# Calculated gap between filled and empty levels and maximum atomic spin moment for phosphorus-doped crystals

For 11 phosphorus-doped crystals, the gap between filled and empty levels and maximum atomic spin moment were calculated with PBE, using the unnamed plane-wave code, and are listed in the table.

| crystal | crystal structure | defect | gap between filled and empty levels (eV) | max. spin moment of an atom (μB) |
|---|---|---|---|---|
| Zr2Sn2SeS7 | Cm | P-doped, cell of 24 atoms | 0.043 | 0.401 |
| MnO2 | P4_2nm | P-doped, cell of 36 atoms | 0.000 | 2.898 |
| Na2LiRh3O6 | C2/m | P-doped, cell of 36 atoms | 0.029 | 0.123 |
| ZrHf3O8 | P1 | P-doped, cell of 24 atoms | 0.572 | 0.357 |
| MgS | rock salt | P-doped, cell of 54 atoms | 0.000 | 0.328 |
| HfO2 | Pca2_1 | P-doped, cell of 24 atoms | 0.593 | 0.359 |
| V2Cd2O7 | C2/m | P-doped, cell of 33 atoms | 0.322 | 0.334 |
| ScAlO3 | R32 | P-doped, cell of 40 atoms | 0.691 | 0.312 |
| SnSe2 | I-42d | P-doped, cell of 30 atoms | 0.474 | 0.433 |
| MgCdS2 | P3m1 | P-doped, cell of 36 atoms | 0.000 | 0.272 |
| Lu2TaNbO8 | P2 | P-doped, cell of 24 atoms | 0.547 | 0.375 |

The largest maximum atomic spin moment in the table belongs to P-doped MnO2, at 2.898 μB, and the smallest to P-doped Na2LiRh3O6, at 0.123 μB. In this table, the maximum atomic spin moment and the gap between filled and empty levels show no clear relation to each other. The crystals P-doped MgS and P-doped V2Cd2O7 have nearly the same maximum atomic spin moment (0.328 μB and 0.334 μB), but clearly different values of the gap between filled and empty levels: 0.000 eV and 0.322 eV.